## Substitution energy and distance to the site's neighbours in a set of point defects in crystals that contain selenium

For 15 point defects in crystals that contain selenium, I calculated substitution energy and distance to the site's neighbours with r2SCAN in VASP, and the table collects them.

```
crystal      crystal structure                             defect  substitution energy (eV)  mean distance to neighbours (Å)
Cr2CdSe4                spinel         Pb-doped, cell of 28 atoms                       1.7                             2.87
NaInSe2                   R-3m         Hg-doped, cell of 28 atoms                       2.4                             2.84
PtSe2                        –  Sb-doped, sheet, cell of 36 atoms                       1.1                             2.73
PdSe2                     Pa-3         Ag-doped, cell of 24 atoms                       0.5                             2.76
MgSe                  wurtzite         Cl-doped, cell of 36 atoms                       1.8                             2.65
Hf3Te2Se2S2                  –  As-doped, sheet, cell of 27 atoms                       0.9                             2.62
Cd3SeS2                   P3m1         Br-doped, cell of 36 atoms                       0.8                             2.89
Cu2ZnSnSe4               I-42m         Te-doped, cell of 32 atoms                       2.4                             2.87
CuRh2Se4                spinel         Ti-doped, cell of 28 atoms                      -2.5                             2.56
Zn2SeS                  P6_3mc         Al-doped, cell of 32 atoms                       1.3                             2.38
InCuSe2                  I-42d          Y-doped, cell of 32 atoms                      -2.5                             2.73
InAgSe2                  I-42d         Ga-doped, cell of 40 atoms                       0.0                             2.43
Cd3Hg3Se5S                P3m1         Te-doped, cell of 36 atoms                       0.5                             2.81
NaMo3Se3                P6_3/m         Ca-doped, cell of 28 atoms                      -0.8                             3.35
Mg2SeS                     R3m         In-doped, cell of 28 atoms                       2.8                             2.72
```

For these crystals, knowing the substitution energy tells you little about the distance to the site's neighbours. Of all entries, Ca-doped NaMo3Se3 shows the largest distance to the site's neighbours, 3.35 Å, and Al-doped Zn2SeS the smallest, 2.38 Å.

Each defect is neutral, and the energies assume atoms are exchanged with the pure elements.